## Table of maximum atomic spin moment and gap between filled and empty levels: point defects in crystals that contain arsenic

Here are the maximum atomic spin moment and gap between filled and empty levels of 11 point defects in crystals that contain arsenic. None of these values is taken from experiment: each comes from my own HSE06 calculation in VASP. Before these calculations, I relaxed the crystal structures with PBE.

| crystal | crystal structure | defect | max. spin moment of an atom (μB) | gap between filled and empty levels (eV) |
|---|---|---|---|---|
| CaMgAsBr | Pmm2 | Mg vacancy, cell of 31 atoms | 0.36 | 1.21 |
| As4P3Br3 | – | P vacancy (site 2 of 3), sheet, cell of 29 atoms | 0.19 | 0.78 |
| AlAs | zinc blende | Al vacancy, cell of 53 atoms | 0.30 | 0.77 |
| Na2LiGaAs2 | Cmce | Si-doped, cell of 24 atoms | 0.17 | 0.38 |
| Al4AsP3 | Amm2 | As vacancy, −1% biaxial strain in the (001) plane, cell of 31 atoms | 0.08 | 0.34 |
| Tl3AsO4 | P6_3 | Si-doped, cell of 32 atoms | 0.13 | 0.13 |
| Al2AsP | R3m | Al-on-P antisite (site 2 of 2), cell of 32 atoms | 0.20 | 0.00 |
| Ca3SbAs | Pmm2 | 8.33% La, −1% biaxial strain in the (001) plane | 0.06 | 0.00 |
| Al6GaAs7 | R3m | Pb-doped, cell of 42 atoms | 0.10 | 0.00 |
| RuSbAs | Pmn2_1 | 25% Mn, −1% biaxial strain in the (010) plane | 3.46 | 0.00 |
| Ga5InAsP5 | P3m1 | 20% Ti | 0.86 | 0.00 |

I looked for a connection between the gap between filled and empty levels and the maximum atomic spin moment but see none that is clear.